Density of states near the Fermi level and work function of films with (100) faces

For 12 films with (100) faces, the density of states near the Fermi level and work function shown below come from calculations with PBE, run in CP2K. These values rest on structures that had already been relaxed with a different method, PBEsol.

| crystal | crystal structure | film | DOS within 0.2 eV of the Fermi level (states/eV per atom) | work function (eV) |
|---|---|---|---|---|
| Al2Cu3(100) | C2/m | 10.6 Å | 0.293 | 4.62 |
| Cu2AgSn(100) | – | 9 Å, Sn at the surface | 0.297 | 4.56 |
| CaNi2P2(100) | I4/mmm | 3.9 Å | 0.301 | 3.75 |
| MgNi2P(100) | Pnma | 12.8 Å | 0.410 | 3.53 |
| TiIrO4(100) | Cmmm | 6.4 Å | 0.500 | 5.58 |
| BaMg2Pb2(100) | P4/nmm | 7.4 Å | 0.543 | 3.56 |
| MnP(100) | Pnma | 5.1 Å | 0.702 | 4.66 |
| CaMnSi(100) | P4/nmm | 3.9 Å | 0.865 | 2.70 |
| IrO2(100) | rutile | 4.5 Å | 0.931 | 6.00 |
| HfTiN(100) | Pmn2_1 | 6.2 Å | 0.970 | 3.19 |
| Rh5Ru(100) | C2/m | 17.0 Å | 1.157 | 4.79 |
| IrRe3(100) | I4/mmm | 5.8 Å | 1.316 | 5.11 |

Set side by side, the densities of states near the Fermi level and work functions in the table do not follow each other in any obvious way. IrRe3(100) tops the list for density of states near the Fermi level with 1.316 states/eV per atom, while Al2Cu3(100) comes last with 0.293 states/eV per atom.